For 11 crystals that contain antimony I calculated the Young's modulus and elastic constant C12 with MACE-MPA-0, using MACE 0.3.16. The results are in the table.

```
crystal               Young's modulus (GPa)  C12 (GPa)
SrCaSb4O12 (P-31m)                   127.28         99
ScSb (rock salt)                     100.64         23
ZrZn4Sb2As2 (P4/mmm)                  48.90         36
TaSiSb (P4/nmm)                      251.01        140
AlGa2SbP2 (P3m1)                      83.68         44
AlIn3SbN3 (R3m)                       89.61         81
Al2B2Sb2AsP (R3m)                    100.43         65
In2Ni3Sb (P6/mmm)                    115.05         80
Fe2Co4SiSb (R-3m)                    174.09        153
AlGa4In3Sb8 (P3m1)                    58.17         35
In5Au2Sb7 (R3m)                       24.25         35
```

Crystals with a higher elastic constant C12 mostly had a higher Young's modulus as well. ZrZn4Sb2As2 and ScSb did not fit this. The elastic constant C12 of ZrZn4Sb2As2 was higher (36 GPa against 23 GPa), but its Young's modulus was lower, 48.90 GPa against 100.64 GPa. I split the table into the 4 crystals that contain indium and the remainder. The mean Young's modulus was 71.77 GPa for the first group and 126.58 GPa for the second. In terms of Young's modulus, TaSiSb was at the top with 251.01 GPa and In5Au2Sb7 at the bottom with 24.25 GPa.